Calculated volume per atom and maximum atomic spin moment of crystals of space group Cm

Listed below are the volume per atom and maximum atomic spin moment of 8 crystals of space group Cm, as obtained from calculations at the PBEsol level with VASP. The mean atomic mass is determined by the formula of each crystal and is therefore independent of the calculations.

```
crystal       volume per atom (Å³)  max. spin moment of an atom (μB)  mean atomic mass (u)
CrHO2                          8.3                              2.70                 21.25
MnInO3                        11.4                              3.30                 43.55
CdCu5O6                       11.6                              0.25                 43.84
CoNi2Cu3                      10.9                              1.60                 61.16
TaCrN2                        11.0                              1.80                 65.24
TiAlIn2SbAs3                  26.6                              0.76                 81.38
Mn4AlPd2Bi                    15.1                              3.44                 83.57
CdCoTe2                       27.8                              1.53                106.64
```

On the whole, a higher mean atomic mass is accompanied by a larger volume per atom. CoNi2Cu3 and MnInO3 go against this tendency. CoNi2Cu3 has the higher mean atomic mass of the two (61.16 u against 43.55 u). Yet its volume per atom is smaller: 10.9 Å³ against 11.4 Å³.